**Crystals that contain boron, computed bulk modulus and mean nearest-neighbour distance**

The table lists bulk modulus and mean nearest-neighbour distance for 11 crystals that contain boron, calculated with PBEsol in VASP.

```
crystal          bulk modulus (GPa)  mean nearest-neighbour distance (Å)
BBiO4 (I-4)                   27.93                                 1.57
Al3BAsP3 (Pmm2)               94.25                                 2.27
Sc2InBN4 (P2/m)              110.04                                 1.76
AlB3P4 (P-43m)               136.19                                 2.05
GaBPN (Pmn2_1)               170.74                                 1.76
YPt3B (R-3m)                 193.12                                 2.30
YCo3B2 (P6/mmm)              225.35                                 2.19
Al2GaBN4 (I-4)               230.98                                 1.73
ZrTi2B6 (R-3m)               256.67                                 1.98
PdW2B2 (Immm)                318.47                                 2.07
RuB2 (Fddd)                  318.75                                 2.02
```

Bulk modulus and mean nearest-neighbour distance show no clear relation in this table. Bulk modulus is highest for RuB2, at 318.75 GPa, and lowest for BBiO4, at 27.93 GPa.